Computed volume per atom and density of crystals of space group R3m

The volume per atom and density shown here were obtained from Stillinger-Weber calculations in LAMMPS for 9 crystals of space group R3m. The mean atomic mass in the table was not a result of the calculations but followed directly from the formula of each crystal.

```
crystal       volume per atom (Å³)  density (g/cm³)  mean atomic mass (u)
Cd5Te4S                       32.0             5.73                110.45
Hg5Te3Se2                     31.4             8.16                154.37
Zn3Cd2Te3Se2                  28.1             5.69                 96.17
CdSe                          27.7             5.74                 95.69
Cd5Se2S3                      25.9             5.22                 81.62
Cd7SeS6                       25.2             4.98                 75.59
CdHg4S5                       25.1             7.12                107.51
Zn3HgSe4                      24.0             6.16                 89.08
Zn4CdSeS4                     21.4             4.51                 58.11
```

I found that a higher mean atomic mass usually went together with a larger volume per atom. The trend was broken by CdHg4S5 and CdSe: although the mean atomic mass of CdHg4S5 (107.51 u) was higher than that of CdSe (95.69 u), its volume per atom (25.1 Å³) was smaller than that of CdSe (27.7 Å³). Splitting the table into the 3 crystals that contain tellurium and the rest gave a mean volume per atom of 30.5 Å³ for the first group and 24.9 Å³ for the second.